### The band gaps of crystals of space group P6_3/mmc

Using GPAW 26.7.0 and HSE06@PBE, we calculated the band gaps for 17 crystals of space group P6_3/mmc, and the table shows the results. For the geometry, an earlier relaxation with PBEsol was used. Unlike the other properties, the mean atomic mass needs no calculation beyond simple arithmetic, since it comes straight from the formula.

```
crystal,band gap (eV),mean atomic mass (u)
LuYO3,5.093,62.4
AlN,4.698,20.5
CsLaO2,4.402,76.0
RbO,4.072,50.7
YAuO2,3.407,79.5
CaSe,3.406,59.5
LaSeF,2.809,79.0
KLiS2,2.711,27.5
AlInS3,2.171,47.6
LiGaC,1.899,29.6
BaLiP,1.600,58.4
NaBeSb,1.481,51.3
BaLiAs,1.464,73.1
CaIn2P2,1.168,66.3
K2LiAs,1.086,40.0
YAlSe3,0.981,70.6
Si,0.966,28.1
```

Sorting the crystals by band gap does not bring any clear order to their mean atomic masses. Although the band gap of YAlSe3 (0.981 eV) is close to that of Si (0.966 eV), the two differ clearly in mean atomic mass: 70.6 u for YAlSe3, 28.1 u for Si.

The 4 crystals that contain oxygen have a mean band gap of 4.244 eV, compared with 2.034 eV for the rest. LuYO3 has the largest band gap in the table, at 5.093 eV, and Si the smallest, at 0.966 eV.